For 15 films that contain silicon, the ionisation energy, electron affinity and minimum direct gap were calculated with PBEsol in SIESTA and are given in the table.

| crystal | crystal structure | film | ionisation energy (eV) | electron affinity (eV) | minimum direct gap (eV) |
|---|---|---|---|---|---|
| Ba2Si(111) | antifluorite | 4.6 Å | 0.9 | 0.30 | 1.07 |
| MgSiN2(110) | I-42d | 14.7 Å | 5.2 | 2.42 | 3.01 |
| SiGe3(11-20) | P3m1 | 4.0 Å, H-capped | 5.4 | 2.65 | 3.08 |
| SiGe2Sn(11-20) | P3m1 | 4.1 Å, H-capped | 5.4 | 2.78 | 2.90 |
| Si3Ge(11-20) | P3m1 | 7.7 Å, H-capped | 4.8 | 3.15 | 2.06 |
| Si2Ge3Sn(11-20) | P3m1 | 8.1 Å, H-capped | 4.5 | 3.25 | 1.28 |
| Si5Ge(010) | Imm2 | 5.8 Å, H-capped | 4.7 | 3.25 | 1.42 |
| Si2GeSn(11-20) | R3m | 8.2 Å, H-capped | 4.5 | 3.32 | 1.21 |
| SiC(110) | zinc blende | 12.3 Å, H-capped | 5.0 | 3.37 | 1.70 |
| Si4SO7(110) | – | 12 Å, S at the surface | 6.9 | 3.78 | 3.15 |
| SiGeSn(001) | C2/m | 10.7 Å, H-capped | 4.1 | 3.89 | 0.25 |
| SiO2(010) | Pna2_1 | 7.1 Å | 8.0 | 4.28 | 3.79 |
| Si3GeC2(100) | Imm2 | 6.4 Å | 5.1 | 4.75 | 0.52 |
| Al2Ga2SiO8(001) | C2/m | 22.4 Å | 6.6 | 4.92 | 1.70 |
| SiGeO4(100) | P-42_1m | 8.6 Å | 8.3 | 5.41 | 2.84 |

As a rule, a larger minimum direct gap goes with a higher ionisation energy, though not in every case. MgSiN2(110) goes against this: its minimum direct gap is larger than that of Al2Ga2SiO8(001) (3.01 eV against 1.70 eV), yet its ionisation energy is lower (5.2 eV against 6.6 eV).

Mean minimum direct gap: 2.87 eV for the 4 crystals that contain oxygen, 1.68 eV for the rest. The largest minimum direct gap in the table belongs to SiO2(010) (3.79 eV), the smallest to SiGeSn(001) (0.25 eV).